# Survey of Young's modulus, Poisson's ratio, bulk modulus and mean nearest-neighbour distance across crystals that contain gadolinium

This table reports calculated Young's modulus, Poisson's ratio, bulk modulus and mean nearest-neighbour distance for 13 crystals that contain gadolinium. All values come from MACE-MPA-0 calculations performed in MACE.

```
crystal    structure  Young's modulus (GPa)  Poisson's ratio  bulk modulus (GPa)  mean nearest-neighbour distance (Å)
GdYCuO4         Cmcm                  159.0             0.32              150.63                                 2.13
GdCoNi4         Cmmm                  176.8             0.30              149.42                                 2.48
GdAlO3          C2/m                  161.2             0.31              139.85                                 1.93
Gd2O3          P-3m1                   95.4             0.39              139.12                                 2.32
GdTiSO2       P4/mmm                  112.1             0.36              132.16                                 2.20
GdGaO3           R3c                  153.6             0.29              121.02                                 2.03
GdYH2O4           Pm                  141.8             0.29              111.83                                 1.64
LaGdSeO2        P3m1                  128.0             0.29              100.05                                 2.49
GdYSi4         I-4m2                   95.6             0.32               89.16                                 2.58
Gd4BiSbO4     P4/mmm                   85.7             0.31               73.34                                 2.52
LiGdAl3         I4mm                   91.7             0.26               62.94                                 2.62
GdLuIn2      Heusler                   31.7             0.41               57.07                                 3.25
GdTlTeSe         R3m                   44.8             0.25               29.80                                 3.11
```

On the whole, a larger mean nearest-neighbour distance is accompanied by a lower Young's modulus. An exception is GdCoNi4. Its mean nearest-neighbour distance (2.48 Å) is larger than that of GdYH2O4 (1.64 Å), yet its Young's modulus, 176.8 GPa, is higher than the 141.8 GPa of GdYH2O4.

Of all entries, GdLuIn2 has the largest mean nearest-neighbour distance and GdYH2O4 the smallest mean nearest-neighbour distance, at 3.25 Å and 1.64 Å respectively. GdCoNi4 and Gd4BiSbO4 have nearly the same mean nearest-neighbour distance (2.48 Å and 2.52 Å), yet their Young's modulus values differ clearly, at 176.8 GPa against 85.7 GPa. It should be kept in mind that such calculations do not show whether every one of these crystals can be synthesised. Some are known only on paper.